## Point defects in crystals that contain lanthanum: computed substitution energy, gap between filled and empty levels and distance to the site's neighbours

Below are the substitution energy, gap between filled and empty levels and distance to the site's neighbours of 6 point defects in crystals that contain lanthanum. These were computed, not measured. We used r2SCAN as run in the unnamed code.

| crystal | crystal structure | defect | substitution energy (eV) | gap between filled and empty levels (eV) | mean distance to neighbours (Å) |
|---|---|---|---|---|---|
| LaYO3 | R32 | Sr-doped, cell of 30 atoms | 4.396 | 0.0 | 2.536 |
| LaCO | C2/m | P-doped, cell of 24 atoms | 1.316 | 0.4 | 1.619 |
| La2O3 | P-3m1 | F-doped, cell of 30 atoms | 0.929 | 0.0 | 2.498 |
| La2MgGeO6 | R-3 | Si-doped, cell of 40 atoms | -3.126 | 4.8 | 1.809 |
| LaInCu2O4 | C2/m | Sn-doped, cell of 32 atoms | 1.169 | 0.0 | 2.123 |
| LiLa2FeO6 | R-3 | F-doped, cell of 40 atoms | -1.708 | 0.0 | 1.995 |

The distance to the site's neighbours ranged from 1.619 Å for P-doped LaCO to 2.536 Å for Sr-doped LaYO3. Gap between filled and empty levels and distance to the site's neighbours tended to move in opposite directions. A larger gap between filled and empty levels usually came with a smaller distance to the site's neighbours. Si-doped La2MgGeO6 went against this. Its gap between filled and empty levels was larger than that of P-doped LaCO (4.8 eV against 0.4 eV). Yet its distance to the site's neighbours was larger: 1.809 Å against 1.619 Å.

We treated neutral defects only. The energies refer to exchange of atoms with the pure elements.